Quantum ESPRESSO calculations at the PBEsol level gave the density of states near the Fermi level, work function and maximum atomic spin moment of the 12 films with (10-10) faces listed here.

| crystal | crystal structure | film | DOS within 0.2 eV of the Fermi level (states/eV per atom) | work function (eV) | max. spin moment of an atom (μB) |
|---|---|---|---|---|---|
| CrFe2(10-10) | P-3m1 | 13.7 Å | 1.023 | 4.58 | 2.299 |
| NiPd(10-10) | P-3m1 | 4.6 Å | 1.882 | 5.24 | 0.892 |
| CrPdSbAs(10-10) | – | 7 Å, As at the surface | 0.557 | 4.86 | 2.735 |
| CoPd(10-10) | R-3m | 5.3 Å | 1.174 | 4.77 | 2.052 |
| MnPdGe(10-10) | – | 10 Å, Pd at the surface | 0.454 | 4.54 | 3.547 |
| Ni(10-10) | hcp | 6.4 Å | 1.922 | 5.11 | 0.763 |
| CoAg(10-10) | NiAs type | 6.9 Å | 0.866 | 4.83 | 1.839 |
| K2RhF6(10-10) | – | 10 Å, K at the surface | 0.816 | 5.31 | 0.521 |
| Fe2Si(10-10) | P-3m1 | 6.7 Å | 0.854 | 4.70 | 2.293 |
| CrSb(10-10) | NiAs type | 13.7 Å | 0.506 | 4.84 | 2.926 |
| FeSb(10-10) | NiAs type | 3.4 Å | 1.156 | 4.61 | 2.350 |
| CrPtSb2(10-10) | P-3m1 | 14.3 Å | 0.483 | 4.73 | 3.157 |

Work function and maximum atomic spin moment mostly move in opposite directions here. Compare CrSb(10-10) and Fe2Si(10-10): the work function is 4.84 eV against 4.70 eV, the maximum atomic spin moment 2.926 μB against 2.293 μB, so CrSb(10-10) combines a larger work function with a maximum atomic spin moment that is larger. The work function is largest for K2RhF6(10-10) (5.31 eV) and smallest for MnPdGe(10-10) (4.54 eV).